This report covers 6 crystals that contain indium. For each of them I calculated the bulk modulus and density with r2SCAN in VASP, and the table gives the values.

```
crystal             bulk modulus (GPa)  density (g/cm³)
AlGaIn2Sb4 (P-4m2)                48.4            5.262
In4GeP2Te (I-42m)                 54.0            5.163
AlIn4As5 (I-4m2)                  61.1            5.245
In3As2P (I-4m2)                   61.1            5.278
Al3In (Cu3Au type)                71.4            4.420
GaIn2AsP2 (P3m1)                  69.5            4.878
```

Among these results, Al3In has the lowest density (4.420 g/cm³) and In3As2P the highest density (5.278 g/cm³). As far as I can see, the density tends to run against the bulk modulus: where the bulk modulus is higher, the density is usually lower. The trend does not hold for In3As2P and In4GeP2Te. Although the bulk modulus of In3As2P is higher (61.1 GPa compared with 54.0 GPa), its density of 5.278 g/cm³ is higher than the 5.163 g/cm³ of In4GeP2Te.